Calculated transverse speed of sound, elastic constant C44 and elastic constant C11 of crystals of three elements

This entry collects calculated values of the transverse speed of sound, elastic constant C44 and elastic constant C11 for 8 crystals of three elements. All calculations were carried out in SevenNet at the SevenNet-l3i5 level.

\begin{tabular}{lrrrr}
\hline
crystal & structure & transverse speed of sound (km/s) & C44 (GPa) & C11 (GPa) \\
\hline
Ca3MgO & Pm-3m & 3.1 & 27 & 49 \\
MnNiBi2 & P-3m1 & 1.6 & 39 & 96 \\
Fe2RuSn & F-43m & 1.2 & 15 & 197 \\
Ca3MnO4 & P4/mmm & 4.2 & 66 & 202 \\
Al3P3N8 & P-6 & 5.3 & 70 & 306 \\
Al2CoRu & P4/mmm & 3.4 & 80 & 319 \\
Ti3Co8Mo & R3m & 3.1 & 71 & 325 \\
Fe2Co2Ni & R3m & 3.1 & 55 & 345 \\
\hline
\end{tabular}

The elastic constant C44 and the transverse speed of sound tend to increase together: where the elastic constant C44 is higher, the transverse speed of sound is mostly higher too. The tendency does not hold for Al2CoRu and Al3P3N8. With an elastic constant C44 of 80 GPa, Al2CoRu exceeds Al3P3N8 (70 GPa) in this respect, but its transverse speed of sound of 3.4 km/s is lower than that of Al3P3N8, which is 5.3 km/s. Ti3Co8Mo is a further exception when compared with Ca3MnO4. Its elastic constant C44 is higher (71 GPa, compared with 66 GPa for Ca3MnO4), whereas its transverse speed of sound is lower (3.1 km/s, compared with 4.2 km/s).